## Entropy at 298 K, mean nearest-neighbour distance and Poisson's ratio in crystals that contain mercury, calculated values

Listed below are 16 crystals that contain mercury with their entropy at 298 K, mean nearest-neighbour distance and Poisson's ratio, all calculated in VASP with PBEsol.

```
crystal       structure  entropy at 298 K (J/(K·mol of atoms))  mean nearest-neighbour distance (Å)  Poisson's ratio
Cd2HgSe3          I-4m2                                  45.38                                2.642           0.3690
ZnHgS2              R3m                                  36.53                                2.376           0.3489
Ba2Hg            I4/mmm                                  59.17                                3.500           0.2506
MgHgTeSe           Pmm2                                  44.22                                2.662           0.3599
KHgAs          P6_3/mmc                                  47.91                                2.947           0.2586
HgS         zinc blende                                  43.84                                2.550           0.3808
Rb2HgSnTe4        I-42m                                  52.02                                3.021           0.2972
CdHgS2             P3m1                                  40.07                                2.534           0.3757
CdHgS2               Cm                                  40.18                                2.531           0.3755
CdHgO2             R-3m                                  30.92                                2.069           0.4335
Ga2HgSe4            I-4                                  39.72                                2.457           0.2661
K2HgSnTe4         I-42m                                  49.82                                3.000           0.2827
Cd3HgSe4          P-43m                                  44.73                                2.640           0.3683
ZnCdHgTe3          P3m1                                  47.56                                2.724           0.3353
MgHg3Te4          P-43m                                  49.70                                2.805           0.3543
In2HgTe4            I-4                                  48.77                                2.812           0.2699
```

Crystals with a larger mean nearest-neighbour distance tend to have a lower Poisson's ratio, though not in every case. MgHgTeSe has a larger mean nearest-neighbour distance than Ga2HgSe4 (2.662 Å against 2.457 Å). Its Poisson's ratio, at 0.3599, is nevertheless higher than the 0.2661 of Ga2HgSe4.